Using VASP with rev-vdW-DF2, the reflectance at 589 nm, volume per atom and minimum direct gap were calculated for each of 11 crystals of three elements, and the table records the results.

```
crystal           reflectance at 589 nm (%)  volume per atom (Å³)  minimum direct gap (eV)
ScNbF8 (Amm2)                          8.13                12.054                    4.105
B2PN (Amm2)                           34.26                12.234                    0.943
PdGeO3 (C2/m)                         18.42                12.517                    0.853
NbInF8 (Amm2)                          7.56                12.743                    3.914
Sc2Ge2O5 (P-3m1)                      24.46                13.089                    1.043
In2Ge2O5 (P-3m1)                      29.69                13.642                    0.430
Ge3SnO6 (R3)                          15.88                14.665                    3.179
SiPb5O8 (P-1)                         27.77                15.801                    2.092
GePb5O8 (P-1)                         26.95                16.362                    2.188
Zr2PtS6 (P-31m)                       40.04                21.642                    1.250
Bi2TeSe2 (R-3m)                       67.78                30.785                    0.516
```

The reflectance at 589 nm was highest for Bi2TeSe2 and lowest for NbInF8, with values of 67.78 % and 7.56 %. As a rule, though not without exceptions, the crystals with the higher reflectance at 589 nm were those with the smaller minimum direct gap. This did not hold for SiPb5O8 and PdGeO3. Although the reflectance at 589 nm was higher for SiPb5O8 (27.77 %) than for PdGeO3 (18.42 %), the minimum direct gap of SiPb5O8 (2.092 eV) was larger than that of PdGeO3 (0.853 eV).